## Computed mean nearest-neighbour distances in a set of crystals of space group P6_3/mmc that contain oxygen

For 10 crystals of space group P6_3/mmc that contain oxygen, the mean nearest-neighbour distances were calculated with r2SCAN, using the unnamed code. The results are given in the following table. The column for mean atomic mass is obtained from the formula of each crystal and not from the calculations.

| crystal | mean atomic mass (u) | mean nearest-neighbour distance (Å) |
|---|---|---|
| LiAlO2 | 16 | 1.7937 |
| GaInO3 | 47 | 1.9875 |
| BaTiO3 | 47 | 2.1404 |
| CoAgO2 | 50 | 1.9593 |
| LuAlO3 | 50 | 1.9245 |
| BaZrO3 | 55 | 2.2353 |
| YAgO2 | 57 | 2.1129 |
| NaTaO2 | 59 | 2.1894 |
| CdO | 64 | 2.2322 |
| Ba2Mn2Bi2O | 117 | 2.5931 |

In general, the mean atomic mass is higher where the mean nearest-neighbour distance is larger. GaInO3 and LuAlO3 do not follow the tendency. The mean nearest-neighbour distance is 1.9875 Å for GaInO3 and 1.9245 Å for LuAlO3, so larger for GaInO3, while the mean atomic mass of GaInO3 (47 u) is lower than that of LuAlO3 (50 u). Among these crystals the mean nearest-neighbour distance is largest for Ba2Mn2Bi2O (2.5931 Å) and smallest for LiAlO2 (1.7937 Å).